For 9 crystals that contain potassium, the table gives the band gap and effective electron mass. These are calculated values, obtained with LDA in GPAW 26.7.0. Before these calculations, the structures were relaxed with a different method, r2SCAN. We include the mean atomic mass for reference. It comes from the chemical formula, not from the calculations.

| crystal | structure | mean atomic mass (u) | band gap (eV) | electron mass (mₑ) |
|---|---|---|---|---|
| RbKTe3 | Cmc2_1 | 101.47 | 0.55 | 0.523 |
| RbKSr2Cl6 | Cmmm | 51.25 | 4.44 | 0.431 |
| K2TeCl6 | P2_1/c | 46.50 | 2.65 | 0.998 |
| K2SnCl6 | P2_1/c | 45.51 | 2.59 | 0.700 |
| RbKS3 | Cmc2_1 | 44.15 | 1.17 | 0.605 |
| KMg2InS4 | I-42m | 41.35 | 2.07 | 0.271 |
| K3InF6 | Fm-3m | 34.61 | 5.04 | 0.566 |
| CsKH2F4 | I422 | 31.25 | 6.19 | 0.515 |
| KHF2 | I4/mcm | 19.53 | 6.87 | 0.557 |

If we compare two crystals, the one with the larger band gap will in most cases have the lower mean atomic mass. One exception: RbKSr2Cl6 has a larger band gap than RbKS3 (4.44 eV against 1.17 eV), while its mean atomic mass is higher (51.25 u against 44.15 u). The 3 crystals that contain fluorine have a mean band gap of 6.03 eV, the others one of 2.25 eV.